**Table of band gaps for crystals that contain scandium**

The band gaps shown here for 6 crystals that contain scandium come from MS2 calculations run in VASP. These calculations start from structures that were relaxed with LDA beforehand. The mean atomic mass is taken from the formula rather than from the calculations.

| crystal | band gap (eV) | mean atomic mass (u) |
|---|---|---|
| ScTiO3 (R3c) | 0.000 | 28.16 |
| Sc2GaInO6 (P-3m1) | 2.588 | 37.04 |
| LaYSc2O6 (P-3m1) | 3.659 | 41.37 |
| Sc2Ti2O7 (C2/m) | 4.117 | 27.06 |
| Sc2TiSiO7 (Cm) | 4.645 | 25.26 |
| Sc2Si2O7 (C2/m) | 5.100 | 23.46 |

At 5.100 eV, the band gap of Sc2Si2O7 is the largest band gap here. The smallest band gap is that of ScTiO3, at 0.000 eV. On the whole, a higher mean atomic mass goes along with a smaller band gap in this table. LaYSc2O6 and ScTiO3 go against the trend. With 41.37 u against 28.16 u, LaYSc2O6 has the higher mean atomic mass, yet its band gap of 3.659 eV is larger than the 0.000 eV of ScTiO3.